A table of effective hole mass and band gap for crystals of four elements

In this example, VASP 6.6.1 and rev-vdW-DF2 were used to calculate the effective hole mass and band gap for 8 crystals of four elements, and the results are collected in the table below. As a preparation step, all crystal structures were relaxed with PBE. Keep in mind that the mean atomic mass needs no calculation of this kind, since the formula already fixes it. Remember that some of these crystals exist only on paper, and calculations of this kind do not show whether all of them can be made.

```
crystal           mean atomic mass (u)  hole mass (mₑ)  band gap (eV)
HfTiPb2O6 (P4mm)                    74            0.56            2.5
ZrTiPb2O6 (P4mm)                    65            0.57            2.4
NbAlPb2O6 (Amm2)                    63            0.56            2.1
CsLiAu2S2 (C2/m)                   100            1.06            2.0
ScAl3In2N6 (Cm)                     37            1.23            1.7
YAl2In2N5 (Cm)                      44            1.54            1.2
Y2Sc3GaN6 (Cm)                      39            0.52            0.5
Al3B3PN5 (P3m1)                     18            0.38            0.4
```

A quick scan shows that the band gap ranges from 0.4 eV for Al3B3PN5 up to 2.5 eV for HfTiPb2O6. Next, compare mean atomic mass and band gap. In this table, a higher mean atomic mass usually goes along with a larger band gap.

Not every pair follows it. Compare CsLiAu2S2 and ZrTiPb2O6: the mean atomic mass of CsLiAu2S2 is 100 u, that of ZrTiPb2O6 is 65 u, but for the band gap we find 2.0 eV for CsLiAu2S2 and 2.4 eV for ZrTiPb2O6, so the band gap of CsLiAu2S2 is smaller. Splitting the table into two groups helps. Those that contain nitrogen, 4 crystals in all, average 0.9 eV in band gap, compared with 2.2 eV for the rest.